This entry collects densities of states near the Fermi level of 9 crystals of two elements. We calculated everything with PW91, using FLEUR MaX-R8.1. The crystal structures were relaxed beforehand with r2SCAN. Mean atomic mass is worked out from the formula, not computed in the runs.

```
crystal             DOS within 0.2 eV of the Fermi level (states/eV per atom)  mean atomic mass (u)
AlB2 (P6/mmm)                                                            0.12                  16.2
Li3Zn2 (R-3m)                                                            0.34                  30.3
ZrC2 (P6/mmm)                                                            0.32                  38.4
Li3Ga2 (R-3m)                                                            0.18                  32.1
YAl2 (cubic Laves)                                                       0.59                  47.6
AlCu (P-1)                                                               0.21                  45.3
AlRh (CsCl type)                                                         0.27                  64.9
TiGe2 (Immm)                                                             0.58                  64.4
NbN (WC type)                                                            0.11                  53.5
```

The density of states near the Fermi level runs from 0.11 states/eV per atom for NbN up to 0.59 states/eV per atom for YAl2. We see no clear connection between density of states near the Fermi level and mean atomic mass for these crystals.